**Crystals of three elements: longitudinal speed of sound, Debye temperature and volume per atom**

The table lists the longitudinal speed of sound, Debye temperature and volume per atom of 18 crystals of three elements. All values were calculated with PET-OMAD-S in UPET.

| crystal | structure | longitudinal speed of sound (km/s) | elastic Debye temperature (K) | volume per atom (Å³) |
|---|---|---|---|---|
| SrYPb6 | Fm-3m | 2.59 | 141 | 28.9 |
| Cd6Se5S | P31m | 3.61 | 180 | 27.6 |
| GaInTe2 | P4/mmm | 3.32 | 186 | 26.9 |
| Na3BiSe4 | Cmmm | 3.15 | 195 | 25.1 |
| In5Sb3As2 | I-4m2 | 3.63 | 205 | 32.0 |
| SrAuGe3 | I4mm | 3.58 | 208 | 21.2 |
| NaZnAs | P4/nmm | 3.93 | 273 | 20.0 |
| TaWMo2 | Heusler | 5.09 | 337 | 15.9 |
| GaInF6 | R-3 | 3.67 | 339 | 13.4 |
| Y3PbC | Pm-3m | 4.81 | 346 | 22.9 |
| Co2IrSi3 | P4/mmm | 5.70 | 354 | 11.3 |
| Sc3RhRu2 | P-3m1 | 5.36 | 370 | 15.9 |
| HfNb3C4 | P-43m | 6.05 | 385 | 14.2 |
| HfMoSi | Fmmm | 5.34 | 396 | 15.9 |
| TiTa2C3 | Immm | 6.56 | 568 | 10.6 |
| KNbO2 | P6_3/mmc | 6.89 | 572 | 12.4 |
| Si4GeC | P-1 | 7.79 | 585 | 16.6 |
| MgMoN2 | P3m1 | 7.77 | 657 | 9.8 |

The volume per atom ranges from 9.8 Å³ for MgMoN2 to 32.0 Å³ for In5Sb3As2. A larger volume per atom usually goes with a lower Debye temperature here. This is a tendency, not a strict rule. Si4GeC and Co2IrSi3 do not fit the tendency. The volume per atom is 16.6 Å³ for Si4GeC and 11.3 Å³ for Co2IrSi3. The Debye temperature is 585 K for Si4GeC and 354 K for Co2IrSi3, so the Debye temperature of Si4GeC is higher. Split the table into the 3 crystals that contain indium and the rest. The mean volume per atom is 24.1 Å³ for the first group and 17.9 Å³ for the second.